Density of states near the Fermi level and density for crystals that contain copper: calculated values

For 16 crystals that contain copper, we calculated density of states near the Fermi level and density with r2SCAN as implemented in VASP, and the results are collected below.

```json
[
  {"crystal": "HfCu2P2 (P-3m1)", "DOS within 0.2 eV of the Fermi level (states/eV per atom)": 0.1, "density (g/cm³)": 8.05},
  {"crystal": "Al3Cu3Ag2 (C2/m)", "DOS within 0.2 eV of the Fermi level (states/eV per atom)": 0.2, "density (g/cm³)": 7.10},
  {"crystal": "Ba2CuTeSe6 (I4/m)", "DOS within 0.2 eV of the Fermi level (states/eV per atom)": 0.2, "density (g/cm³)": 5.43},
  {"crystal": "MgCuO2 (Cmme)", "DOS within 0.2 eV of the Fermi level (states/eV per atom)": 0.3, "density (g/cm³)": 5.34},
  {"crystal": "LuInCu2 (Heusler)", "DOS within 0.2 eV of the Fermi level (states/eV per atom)": 0.3, "density (g/cm³)": 10.07},
  {"crystal": "ThCu2Ge2 (I4/mmm)", "DOS within 0.2 eV of the Fermi level (states/eV per atom)": 0.3, "density (g/cm³)": 9.55},
  {"crystal": "CaCu2Sn2 (I4/mmm)", "DOS within 0.2 eV of the Fermi level (states/eV per atom)": 0.3, "density (g/cm³)": 6.28},
  {"crystal": "InCu2Au2Bi (I4mm)", "DOS within 0.2 eV of the Fermi level (states/eV per atom)": 0.3, "density (g/cm³)": 12.31},
  {"crystal": "Ti2Cu (I4/mmm)", "DOS within 0.2 eV of the Fermi level (states/eV per atom)": 0.5, "density (g/cm³)": 5.78},
  {"crystal": "AlNiCu (Imma)", "DOS within 0.2 eV of the Fermi level (states/eV per atom)": 0.5, "density (g/cm³)": 6.73},
  {"crystal": "Al3Cu4Ru3 (Pm)", "DOS within 0.2 eV of the Fermi level (states/eV per atom)": 0.5, "density (g/cm³)": 8.25},
  {"crystal": "Cu3S2 (P4mm)", "DOS within 0.2 eV of the Fermi level (states/eV per atom)": 0.6, "density (g/cm³)": 5.59},
  {"crystal": "ZnCu2O3 (P-3m1)", "DOS within 0.2 eV of the Fermi level (states/eV per atom)": 0.7, "density (g/cm³)": 7.06},
  {"crystal": "ZrCu (Cm)", "DOS within 0.2 eV of the Fermi level (states/eV per atom)": 0.9, "density (g/cm³)": 7.40},
  {"crystal": "ZrCu (Cmcm)", "DOS within 0.2 eV of the Fermi level (states/eV per atom)": 0.9, "density (g/cm³)": 7.38},
  {"crystal": "Ti3Cu (Cu3Au type)", "DOS within 0.2 eV of the Fermi level (states/eV per atom)": 1.6, "density (g/cm³)": 5.53}
]
```

There is no obvious pattern linking the density to the density of states near the Fermi level in these results. At one end of the density range we find InCu2Au2Bi with 12.31 g/cm³, and at the other end MgCuO2 with 5.34 g/cm³. Although Ba2CuTeSe6 and Ti3Cu share nearly the same density, 5.43 g/cm³ and 5.53 g/cm³, their densities of states near the Fermi level of 0.2 states/eV per atom and 1.6 states/eV per atom are clearly different.